Results for crystals that contain indium: density of states near the Fermi level, maximum zone-centre phonon frequency without LO shift, minimum optical phonon frequency and mean nearest-neighbour distance

The following table holds results for 9 crystals that contain indium, namely their density of states near the Fermi level, maximum zone-centre phonon frequency without LO shift, minimum optical phonon frequency and mean nearest-neighbour distance. These were computed with PBEsol in the unnamed plane-wave code.

| crystal | structure | DOS within 0.2 eV of the Fermi level (states/eV per atom) | max. phonon at Γ, no LO shift (cm⁻¹) | min. optical phonon at Γ (cm⁻¹) | mean nearest-neighbour distance (Å) |
|---|---|---|---|---|---|
| InNi2Ag | F-43m | 0.6 | 202.73 | 137 | 2.646 |
| InWO4 | Cmmm | 0.2 | 785.84 | 97 | 1.977 |
| InAs | NiAs type | 0.4 | 137.83 | 75 | 2.841 |
| SrIn2Ag | P4/mmm | 0.4 | 136.22 | 72 | 3.080 |
| Mn3In2Re3C2 | Pmmm | 0.8 | 832.47 | 70 | 2.158 |
| Al2InAsN4 | P-42m | 0.1 | 638.75 | 61 | 1.972 |
| ThInTe | P4/nmm | 0.5 | 153.15 | 51 | 3.122 |
| InAgAu2Sn2 | Immm | 0.4 | 143.62 | 36 | 2.848 |
| In2BSb3 | P-3m1 | 0.4 | 337.65 | 14 | 2.890 |

In this table, a higher maximum zone-centre phonon frequency without LO shift mostly goes along with a smaller mean nearest-neighbour distance. Al2InAsN4 and Mn3In2Re3C2 are one counterexample. The maximum zone-centre phonon frequency without LO shift of Mn3In2Re3C2 (832.47 cm⁻¹) is higher than that of Al2InAsN4 (638.75 cm⁻¹), but the mean nearest-neighbour distance of Mn3In2Re3C2 (2.158 Å) is larger than that of Al2InAsN4 (1.972 Å). Likewise, ThInTe has a higher maximum zone-centre phonon frequency without LO shift than InAs (153.15 cm⁻¹ and 137.83 cm⁻¹), while its mean nearest-neighbour distance is larger than that of InAs (3.122 Å and 2.841 Å).